The table lists the effective hole mass and mean nearest-neighbour distance of 9 crystals of four elements, which we calculate with r2SCAN+rVV10 in VASP.

| crystal | hole mass (mₑ) | mean nearest-neighbour distance (Å) |
|---|---|---|
| Ge2BiSbTe5 (P3m1) | 0.1 | 2.997 |
| GeBiSbSe4 (R3m) | 0.3 | 2.799 |
| MgGe3Sn2O6 (Pmm2) | 0.8 | 2.038 |
| Ge2Sb4Te5Se3 (Cm) | 2.0 | 2.896 |
| HfTi2GeO8 (Pmm2) | 2.0 | 1.891 |
| Sc3Al2InN6 (C2) | 0.5 | 2.123 |
| YSc2InN4 (P2/m) | 0.4 | 2.287 |
| GeBi2Sb2Te7 (P3m1) | 0.1 | 3.032 |
| TiSnPb2O6 (P4/mmm) | 0.5 | 2.129 |

The effective hole mass mostly decreases as the mean nearest-neighbour distance increases: a larger mean nearest-neighbour distance usually comes with a smaller effective hole mass. Compared with Sc3Al2InN6, Ge2Sb4Te5Se3 has a larger mean nearest-neighbour distance (2.896 Å against 2.123 Å) but a larger effective hole mass (2.0 mₑ against 0.5 mₑ), contrary to the trend.

Calculations of this kind do not show whether all of these crystals can be made, and some of them exist only on paper.